### Record of maximum atomic spin moment, density and mean nearest-neighbour distance for crystals that contain iridium

Calculated values of maximum atomic spin moment, density and mean nearest-neighbour distance for 9 crystals that contain iridium are given below. All runs used PBE in Quantum ESPRESSO 7.5.

| crystal | max. spin moment of an atom (μB) | density (g/cm³) | mean nearest-neighbour distance (Å) |
|---|---|---|---|
| Fe2Ni5Ir (I4/mmm) | 2.9 | 10.6 | 2.54 |
| Mn3IrN (Pm-3m) | 2.6 | 10.4 | 2.11 |
| CoRh2Ir (Pmm2) | 2.1 | 13.9 | 2.66 |
| VFeIrGe (F-43m) | 1.8 | 11.6 | 2.59 |
| Sr2NiIrO6 (I4/m) | 1.7 | 7.0 | 2.09 |
| Ba2SrIrO6 (Fm-3m) | 1.2 | 6.7 | 2.21 |
| Ba2CaIrO6 (Fm-3m) | 1.1 | 6.6 | 2.19 |
| Ba2MgIrO6 (Fm-3m) | 1.1 | 7.2 | 2.16 |
| AgIr (P4/mmm) | 0.7 | 15.5 | 2.70 |

The highest density in the table was found for AgIr, at 15.5 g/cm³. The lowest density was that of Ba2CaIrO6, at 6.6 g/cm³. Crystals with a larger mean nearest-neighbour distance mostly had a higher density as well. Against this tendency, the density of Ba2SrIrO6 (6.7 g/cm³) was lower than that of Mn3IrN (10.4 g/cm³), even though Ba2SrIrO6 had the larger mean nearest-neighbour distance (2.21 Å against 2.11 Å). Averaged over the 4 crystals that contain oxygen, the density was 6.9 g/cm³, against 12.4 g/cm³ for the rest.